**Lattice parameter a, density, effective electron mass and band gap: results for crystals of space group P2 that contain sulfur**

Below are 7 crystals of space group P2 that contain sulfur with their lattice parameter a, density, effective electron mass and band gap. We computed them with PBE, using VASP 6.6.1.

```
crystal    a (Å)  density (g/cm³)  electron mass (mₑ)  band gap (eV)
CdHgTeS    7.792             6.94               0.184            0.4
AlGaCdS4   5.637             3.42               0.241            2.4
ZrHfGe2S8  6.333             3.55               0.422            1.2
WSiGeS6    6.249             2.67               0.653            0.4
SiGeTeS3   6.188             3.26               0.815            1.7
TiSiS4     6.742             1.79               1.005            1.0
ZrSiGeS6   6.536             2.13               1.070            1.4
```

- Of all crystals here, ZrSiGeS6 has the largest effective electron mass (1.070 mₑ) and CdHgTeS the smallest effective electron mass (0.184 mₑ).
- A higher density tends to go with a smaller effective electron mass.
- The trend fails for ZrHfGe2S8 and AlGaCdS4. ZrHfGe2S8 has the higher density of the two, 3.55 g/cm³ against 3.42 g/cm³. Still, its effective electron mass is larger, at 0.422 mₑ against 0.241 mₑ.
- The mean effective electron mass is 0.886 mₑ for the 4 crystals that contain silicon and 0.282 mₑ for the rest.

Band gaps calculated with PBE tend to be smaller than measured ones. Volumes from PBE are usually slightly larger than measured ones. Densities are therefore slightly too low.